The lattice parameter a, maximum zone-centre phonon frequency without LO shift, minimum optical phonon frequency and formation energy of crystals of the NiAs type

We calculated the lattice parameter a, maximum zone-centre phonon frequency without LO shift, minimum optical phonon frequency and formation energy for 10 crystals of the NiAs type with PET-OMAD-S in UPET 0.3.1, and the results are listed below.

```
crystal	a (Å)	max. phonon at Γ, no LO shift (cm⁻¹)	min. optical phonon at Γ (cm⁻¹)	formation energy (eV/atom)
AuSn	4.326	158.53	48.71	-0.20
PtSb	4.168	180.45	51.45	-0.40
AgSn	4.339	189.13	77.77	0.01
AlRu	2.850	369.89	89.10	-0.36
PdGe	3.714	220.96	100.22	-0.41
SiGe	3.732	271.06	103.12	0.27
CuSn	4.115	232.09	116.35	-0.06
TiGe	3.539	310.15	161.88	-0.46
TiSi	2.866	443.93	170.10	-0.58
NbP	3.281	386.82	179.49	-1.04
```

The largest lattice parameter a belongs to AgSn (4.339 Å), and the smallest to AlRu (2.850 Å). The maximum zone-centre phonon frequency without LO shift and the lattice parameter a tend to move in opposite directions: where the maximum zone-centre phonon frequency without LO shift is higher, the lattice parameter a is mostly smaller. AgSn and AuSn go against this. With 189.13 cm⁻¹, AgSn has the higher maximum zone-centre phonon frequency without LO shift (for AuSn it is 158.53 cm⁻¹), but the lattice parameter a of AgSn, 4.339 Å, is larger than that of AuSn, 4.326 Å.